### Calculated minimum direct gaps of crystals of three elements

We calculated the minimum direct gaps of 8 crystals of three elements with r2SCAN, using VASP 6.6.1, and collect the results in the table below. Prior to these calculations, the crystal structures were relaxed with PBE. The mean atomic mass listed in the table is not a calculated quantity but follows directly from the chemical formula.

| crystal | minimum direct gap (eV) | mean atomic mass (u) |
|---|---|---|
| ZrHf3O8 (I-42m) | 5.05 | 62.89 |
| LaLuO3 (P-3m1) | 3.84 | 72.38 |
| HfTiO4 (P2_1/m) | 3.82 | 48.39 |
| CaPtF6 (R-3) | 3.00 | 43.64 |
| LiBiO2 (P6_3/mmc) | 2.56 | 61.98 |
| Al2TeO6 (P4_2/mnm) | 2.42 | 30.84 |
| Sc7InN8 (P2/m) | 0.78 | 33.85 |
| YSc6N7 (Immm) | 0.67 | 32.62 |

Of all entries, the minimum direct gap is largest for ZrHf3O8, at 5.05 eV, and smallest for YSc6N7, at 0.67 eV. The minimum direct gap and the mean atomic mass are positively correlated: where the minimum direct gap is larger, the mean atomic mass is usually higher too. This trend is not without exceptions. ZrHf3O8 has a larger minimum direct gap than LaLuO3 (5.05 eV against 3.84 eV), yet its mean atomic mass is lower (62.89 u against 72.38 u). The mean minimum direct gap is 3.54 eV among the 5 crystals that contain oxygen and 1.48 eV among the remaining ones.